For 8 crystals of three elements, the effective electron mass and density were obtained from PBEsol calculations in GPAW and are collected in the following table.

```
crystal	electron mass (mₑ)	density (g/cm³)
HfSiO4 (P-42_1m)	1.566	7.380
CdPbSe2 (P3m1)	0.337	6.079
Cd2PbTe3 (Imm2)	0.251	5.986
AlGa3Sb4 (P-43m)	0.024	5.234
Ti3GeO8 (P2/m)	0.773	4.681
La2Se2S (P-6m2)	0.876	4.589
K5AgSe3 (P-62m)	0.257	2.809
NaLiS2 (C2/m)	0.537	2.135
```

Among the crystals considered, HfSiO4 has the highest density, at 7.380 g/cm³, while the lowest density, 2.135 g/cm³, is obtained for NaLiS2. The density does not vary in any systematic way with the effective electron mass for these crystals.